### Results for crystals of four elements: formation energy, bulk modulus and elastic constant C33

Calculations with LDA in GPAW 26.7.0 were carried out for 10 crystals of four elements, and the resulting formation energy, bulk modulus and elastic constant C33 are collected below.

```
crystal     structure  formation energy (eV/atom)  bulk modulus (GPa)  C33 (GPa)
La2YAlO6          R-3                     −3.6934              170.22     270.46
Y4AsPS3         P-6m2                     −1.7258               75.89     143.05
ScAlGaN3         P3m1                     −1.3630              255.53     537.94
Mg2SiSnN4         I-4                     −1.0144              161.50     197.72
CsRbMgSe2       P-4m2                     −0.8732               27.76      45.80
SnPb2TeSe2     I4/mmm                     −0.4272               55.47     148.16
Al2InAs2P       I-4m2                     −0.4064               75.06     105.22
AlGa2P2N        I-4m2                     −0.3799              115.46     164.20
AlIn2AsP2       I-4m2                     −0.3264               73.73     101.17
AlTlAsP          P3m1                     −0.1318               67.32     136.85
```

For ScAlGaN3, an elastic constant C33 of 537.94 GPa is obtained, the highest in the table. The lowest, 45.80 GPa, is obtained for CsRbMgSe2. Crystals with a higher elastic constant C33 tend to have a higher bulk modulus as well, though not without exceptions. The tendency does not hold for SnPb2TeSe2 compared with Al2InAs2P. With elastic constant C33 values of 148.16 GPa and 105.22 GPa, their bulk moduli are 55.47 GPa and 75.06 GPa, so the bulk modulus of SnPb2TeSe2 is lower. If the table is divided, the 3 crystals that contain nitrogen give a mean elastic constant C33 of 299.95 GPa, and the others give 135.82 GPa.

Whether each of these crystals can actually be made is not established by such calculations, and some exist only on paper.